Crystals that contain cobalt: density and mean nearest-neighbour distance

This table covers 11 crystals that contain cobalt. It gives their density and mean nearest-neighbour distance, calculated with SevenNet-l3i5. The program was SevenNet. Mean atomic mass comes from the chemical formula alone, not from the calculations.

| crystal | structure | density (g/cm³) | mean nearest-neighbour distance (Å) | mean atomic mass (u) |
|---|---|---|---|---|
| Co2PdPt | P4mm | 12.81 | 2.661 | 104.8 |
| GdFeCoGe2 | I-4m2 | 8.54 | 2.496 | 83.5 |
| CoNiPd2 | Pmm2 | 10.33 | 2.498 | 82.6 |
| ScCoTe | half-Heusler | 6.90 | 2.625 | 77.2 |
| CoNiMo2P2 | P-62m | 8.34 | 2.284 | 61.9 |
| Ba2TaCoO6 | P4/mmm | 7.34 | 2.161 | 61.1 |
| CoNi3 | Cu3Au type | 9.00 | 2.484 | 58.8 |
| LaCo2B2 | I4/mmm | 6.94 | 2.207 | 55.7 |
| Ba2CoMoO6 | Fm-3m | 6.32 | 2.167 | 52.6 |
| La2CoCuO6 | R-3 | 6.90 | 2.073 | 49.6 |
| Co3Ni2Si10 | Immm | 4.92 | 2.301 | 38.3 |

There is a positive tendency. Where the mean nearest-neighbour distance is larger, the mean atomic mass is mostly higher too. An exception: Co3Ni2Si10 has a larger mean nearest-neighbour distance than Ba2TaCoO6 (2.301 Å against 2.161 Å). Its mean atomic mass is lower all the same (38.3 u against 61.1 u). The largest mean nearest-neighbour distance belongs to Co2PdPt, at 2.661 Å. The smallest mean nearest-neighbour distance belongs to La2CoCuO6, at 2.073 Å.